# Density of states near the Fermi level and outward shift of the neighbours of point defects in crystals that contain titanium

We calculated the density of states near the Fermi level and outward shift of the neighbours of 12 point defects in crystals that contain titanium with LDA, using VASP 6.6.1, and the results are collected in the table.

```
crystal,crystal structure,defect,DOS within 0.4 eV of the Fermi level (states/eV per atom),mean outward shift of neighbours (Å)
Ti3NbC4,R-3m,"C vacancy (next to 6 Ti), cell of 31 atoms",0.28,0.08
Hf3TiC4,R-3m,"Hf vacancy (site 1 of 2), cell of 31 atoms",0.29,0.07
Ti2CN,R-3m,"N-on-C antisite, cell of 32 atoms",0.33,0.00
ZrTiN2,R-3m,"N vacancy, cell of 27 atoms",0.38,0.09
HfTi2WSi8,Pm,"Hf-on-Ti antisite (site 2 of 2), cell of 24 atoms",0.39,0.06
TiMoN2,P-6m2,"N vacancy, cell of 35 atoms",0.42,0.01
TiVSi4,P2/c,"Si vacancy (next to 5 Si, 2 Ti and 3 V), cell of 23 atoms",0.44,-0.06
TiNbAl6,C2/m,"Al vacancy (next to 8 Al, 2 Nb and 2 Ti), cell of 23 atoms",0.48,-0.02
Ti4ZnSnN2,P-6m2,"Zn-on-Sn antisite, cell of 32 atoms",0.49,-0.01
TiMnPd2Sb2,R3m,"Sb vacancy (site 2 of 2), cell of 23 atoms",0.51,-0.02
TiNbO4,P-42_1m,"O vacancy (next to 1 Nb and 2 Ti), cell of 23 atoms",0.59,0.06
TiNbCo4,F-43m,"Co-on-Ti antisite, cell of 24 atoms",1.42,-0.04
```

On the whole, crystals with a larger outward shift of the neighbours have a lower density of states near the Fermi level, though there are exceptions. One exception is the O vacancy in TiNbO4 compared with the Si vacancy in TiVSi4. Although the outward shift of the neighbours of the O vacancy in TiNbO4 is larger, at 0.06 Å against -0.06 Å, its density of states near the Fermi level of 0.59 states/eV per atom is higher than the 0.44 states/eV per atom of the Si vacancy in TiVSi4. Likewise, when we compare the N vacancy in ZrTiN2 with the Hf vacancy in Hf3TiC4, the N vacancy in ZrTiN2 has the larger outward shift of the neighbours of the two, at 0.09 Å versus 0.07 Å, whereas its density of states near the Fermi level, 0.38 states/eV per atom, is higher than that of the Hf vacancy in Hf3TiC4, which is 0.29 states/eV per atom.